A table of mean nearest-neighbour distance, electron affinity and band gap for films with (11-20) faces that contain tellurium

Here, 9 films with (11-20) faces that contain tellurium are listed with their mean nearest-neighbour distance, electron affinity and band gap. Each value was computed with HSE06 in the unnamed code.

```
crystal	crystal structure	film	mean nearest-neighbour distance (Å)	electron affinity (eV)	band gap (eV)
Zn4CdTeSe4(11-20)	R3m	4.1 Å	2.4286	3.10	3.2
Zn2Cd3Te3S2(11-20)	R3m	4.3 Å	2.5034	3.10	3.1
Pb5Te3Se2(11-20)	R-3m	4.5 Å	2.9258	3.25	1.8
Mg2Zn3TeSe4(11-20)	R3m	6.2 Å	2.4742	3.25	3.0
ZnTe(11-20)	P6_422	5.0 Å	2.5801	3.47	1.9
Zn2BeTeSe2(11-20)	P3m1	6.0 Å	2.3278	3.49	2.7
Mg2CdHgTe4(11-20)	P3m1	9.2 Å	2.7578	3.56	2.4
MgTe(11-20)	NiAs type	12.5 Å	2.8628	3.84	2.4
ZnInAsTe(11-20)	R3m	6.4 Å	2.5362	4.08	1.4
```

The largest band gap in the table belongs to Zn4CdTeSe4(11-20) (3.2 eV). The smallest band gap belongs to ZnInAsTe(11-20) (1.4 eV). When the band gap is larger, the electron affinity is usually smaller. One exception can be seen when Zn2BeTeSe2(11-20) is compared with Pb5Te3Se2(11-20). Zn2BeTeSe2(11-20) has the larger band gap, 2.7 eV against 1.8 eV. But its electron affinity is larger, 3.49 eV against 3.25 eV. A mean band gap of 2.9 eV is found for the 3 crystals that contain cadmium. The remaining crystals give a mean of 2.2 eV.